# Table of electron affinity, mean nearest-neighbour distance and band gap for a set of films that contain aluminium

For this screening we calculated the electron affinity, mean nearest-neighbour distance and band gap of 7 films that contain aluminium using r2SCAN as implemented in VASP, and the results are collected in the table.

\begin{tabular}{lrrrrr}
\hline
crystal & crystal structure & film & electron affinity (eV) & mean nearest-neighbour distance (Å) & band gap (eV) \\
\hline
AlIn2SbP2(010) & Imm2 & 8.6 Å & 4.0 & 2.518 & 0.85 \\
GaAlAs2(11-20) & R3m & 8.1 Å & 4.0 & 2.432 & 1.41 \\
AlSb(11-20) & wurtzite & 8.7 Å & 3.7 & 2.646 & 1.58 \\
AlIn2P2N(11-20) & P3m1 & 3.8 Å & 3.6 & 2.178 & 2.14 \\
AlP(11-20) & wurtzite & 9.7 Å & 3.7 & 2.330 & 2.29 \\
AlN(110) & zinc blende & 6.2 Å & 2.9 & 1.817 & 3.01 \\
Al2Ge2O7(001) & C2/c & 13.7 Å & 4.1 & 1.742 & 4.12 \\
\hline
\end{tabular}

Among these crystals, Al2Ge2O7(001) has the largest electron affinity, at 4.1 eV, while AlN(110) has the smallest electron affinity, at 2.9 eV. Sorting by electron affinity leaves the band gap without a clear pattern.